**Results for crystals of space group P31m that contain nitrogen, density, lattice parameter a and band gap**

Below you'll find density, lattice parameter a and band gap of 8 crystals of space group P31m that contain nitrogen, as calculated with r2SCAN in VASP.

```
crystal	density (g/cm³)	a (Å)	band gap (eV)
In6Sb5N	5.9	7.675	0.000
AlIn5N6	6.5	6.013	0.625
AlGa5N6	5.7	5.497	2.718
TaNb2Cr3N6	7.0	5.460	0.000
Al3Ga2BN6	4.4	5.277	3.936
TaNb5C3N3	9.2	5.246	0.000
Al3GaB2N6	4.0	5.100	4.461
TaVCN	10.6	5.035	0.000
```

For the 3 entries that contain gallium, the mean band gap comes to 3.705 eV. The remaining crystals average 0.125 eV. In general, a larger band gap goes with a lower density in this table. AlIn5N6 goes against this: its band gap is larger than that of In6Sb5N (0.625 eV against 0.000 eV), yet its density is higher, 6.5 g/cm³ against 5.9 g/cm³.